The following table gives the band gaps of 16 crystals that contain arsenic, as calculated with WC in Elk. These calculations were performed on structures relaxed in advance with r2SCAN. Values of the mean atomic mass were taken from the chemical formula and did not come from the calculations.

```
crystal	mean atomic mass (u)	band gap (eV)
WAs2 (C2/m)	111.23	0.00
In4Sb2AsP (Pm)	101.09	0.00
In5SbAs4 (I-4m2)	99.55	0.00
BaRu2As2 (I4/mmm)	97.86	0.00
BaCaPd4As4 (I4/mmm)	90.28	0.00
GaInAs2 (P3m1)	83.60	0.00
GaIn2As2P (I-4m2)	80.03	0.00
AlInAs2 (P3m1)	72.91	0.45
GaAs (wurtzite)	72.32	0.34
Al3Sb2As (I-4m2)	66.56	0.86
Al2Ga3As5 (I-4m2)	63.77	0.87
Al3SbAs2 (P3m1)	58.76	0.37
B3Sb2As (Imm2)	58.48	0.63
CuSiAsS (R3m)	49.65	0.15
BAs (zinc blende)	42.87	1.10
B3AsP2 (Imm2)	28.22	1.05
```

A mean band gap of 0.93 eV was found for the 3 crystals that contain boron, and one of 0.23 eV for the rest. The mean atomic mass and the band gap tended to move in opposite directions: where the mean atomic mass was higher, the band gap was usually smaller.

A comparison of Al3Sb2As and CuSiAsS gave a contrary result: Al3Sb2As had a higher mean atomic mass (66.56 u, against 49.65 u for CuSiAsS), but its band gap was larger (0.86 eV, against 0.15 eV). Al2Ga3As5 and B3Sb2As also departed from the tendency: the mean atomic mass of Al2Ga3As5 was higher (63.77 u compared with 58.48 u), but its band gap (0.87 eV) was larger than the band gap of B3Sb2As (0.63 eV).